This report covers 15 crystals of three elements. Their density, mean nearest-neighbour distance and band gap were obtained from revTPSS calculations carried out with VASP. The mean atomic mass is not a calculated property here. It is taken straight from the composition given by the formula.

| crystal | density (g/cm³) | mean nearest-neighbour distance (Å) | band gap (eV) | mean atomic mass (u) |
|---|---|---|---|---|
| AlAgS2 (I-42d) | 3.889 | 2.34 | 2.1 | 49.74 |
| Cs2WCl6 (Fm-3m) | 3.915 | 2.67 | 0.0 | 73.60 |
| Si2GeSn (P3m1) | 4.213 | 2.47 | 0.0 | 61.88 |
| Mg3TeO2 (P-3m1) | 4.452 | 2.34 | 0.0 | 38.75 |
| AlB3As4 (P-43m) | 4.660 | 2.16 | 0.8 | 44.89 |
| Ge2SnO6 (C2/c) | 5.008 | 1.79 | 2.3 | 40.00 |
| Cd2SeS (P-4m2) | 5.091 | 2.59 | 0.9 | 83.96 |
| Cs2PtI6 (Fm-3m) | 5.234 | 3.00 | 0.7 | 135.81 |
| MgNiSb (half-Heusler) | 6.261 | 2.60 | 0.0 | 68.25 |
| VAg3O4 (C2/c) | 6.423 | 1.93 | 0.7 | 54.82 |
| Cd2SeS (R-3m) | 6.459 | 2.77 | 0.0 | 83.96 |
| Ag3SbO4 (P-43n) | 6.946 | 2.08 | 0.0 | 63.67 |
| LiGa2Rh (Heusler) | 7.748 | 2.59 | 0.0 | 62.32 |
| Al3Ru2W3 (Pmm2) | 12.008 | 2.62 | 0.0 | 104.33 |
| Hf3C2N (C2/m) | 13.157 | 2.28 | 0.0 | 95.58 |

A higher mean atomic mass is usually found in the crystals with a larger mean nearest-neighbour distance, although not in every case. The tendency does not hold for LiGa2Rh and Hf3C2N. The mean nearest-neighbour distance of LiGa2Rh is larger, 2.59 Å compared with 2.28 Å, but its mean atomic mass, 62.32 u, is lower than that of Hf3C2N, 95.58 u. LiGa2Rh and Al3Ru2W3 have almost the same mean nearest-neighbour distance, 2.59 Å and 2.62 Å, but their mean atomic mass differs clearly, 62.32 u against 104.33 u. The mean nearest-neighbour distance spans the range from 1.79 Å for Ge2SnO6 to 3.00 Å for Cs2PtI6.